Effective hole mass, effective electron mass and band gap of crystals of three elements

The table below lists the effective hole mass, effective electron mass and band gap of 9 crystals of three elements, calculated with rev-vdW-DF2 in Quantum ESPRESSO. No calculation was needed for the mean atomic mass, which is given by the formula.

<table>
<tr><th>crystal</th><th>hole mass (mₑ)</th><th>electron mass (mₑ)</th><th>band gap (eV)</th><th>mean atomic mass (u)</th></tr>
<tr><td>CaPbCl4 (P4/nmm)</td><td>1.843</td><td>0.62</td><td>3.0</td><td>64.85</td></tr>
<tr><td>MoH3F3 (R3m)</td><td>1.481</td><td>2.58</td><td>2.3</td><td>22.28</td></tr>
<tr><td>B5SbN6 (Cm)</td><td>1.262</td><td>1.03</td><td>2.8</td><td>21.65</td></tr>
<tr><td>PtSnS4 (P-3m1)</td><td>1.220</td><td>0.41</td><td>0.5</td><td>73.67</td></tr>
<tr><td>MgGeO2 (Cmc2_1)</td><td>1.006</td><td>0.42</td><td>1.8</td><td>32.23</td></tr>
<tr><td>Hg4Se3S (Cm)</td><td>0.622</td><td>0.31</td><td>0.7</td><td>133.92</td></tr>
<tr><td>ZnPb3O4 (Cm)</td><td>0.504</td><td>0.59</td><td>0.8</td><td>93.87</td></tr>
<tr><td>Ge4Se3S (Pmc2_1)</td><td>0.375</td><td>0.23</td><td>0.8</td><td>69.94</td></tr>
<tr><td>GeSnS2 (Pma2)</td><td>0.235</td><td>0.32</td><td>0.6</td><td>63.86</td></tr>
</table>

Of all entries, MoH3F3 has the largest effective electron mass (2.58 mₑ), while Ge4Se3S has the smallest (0.23 mₑ). As a rule, the effective electron mass tends to be larger where the effective hole mass is larger. Against the tendency, the effective electron mass of PtSnS4 is smaller than that of ZnPb3O4 (0.41 mₑ against 0.59 mₑ), even though PtSnS4 has the larger effective hole mass (1.220 mₑ against 0.504 mₑ). For the 4 entries that contain sulfur, the effective electron mass averages 0.32 mₑ. The remaining entries average 1.05 mₑ.